### Crystals that contain oxygen and their band gaps

This table covers band gaps for 9 crystals that contain oxygen. The numbers come from calculations. They were run in VASP with r2SCAN+rVV10. The crystal structures were relaxed beforehand with PBE. The mean atomic mass comes straight from the chemical formula. It is not part of the calculations.

| crystal | band gap (eV) | mean atomic mass (u) |
|---|---|---|
| AlPO4 (P3_221) | 6.127 | 20.33 |
| ZrSiGeO6 (P2) | 4.858 | 31.99 |
| KSbN2O8 (R-3) | 2.588 | 26.41 |
| HfSiO4 (Cmmm) | 2.390 | 45.10 |
| Na2TaNbO6 (P4/mmm) | 2.042 | 41.58 |
| ZrTi3S2O6 (C2/m) | 0.408 | 32.91 |
| CuO (P4_2/mmc) | 0.000 | 39.77 |
| Sr2LaNbO6 (P4/mmm) | 0.000 | 50.30 |
| SrNb2PbO6 (P4/mmm) | 0.000 | 57.66 |

The mean atomic mass and the band gap tend to move in opposite directions. A higher mean atomic mass usually comes with a smaller band gap. Not every pair fits. HfSiO4 has the higher mean atomic mass, 45.10 u compared with 32.91 u for ZrTi3S2O6. Its band gap, 2.390 eV, is larger than the 0.408 eV of ZrTi3S2O6. Group the crystals by whether they contain niobium. The 3 that do average 0.681 eV in band gap. The others average 2.728 eV.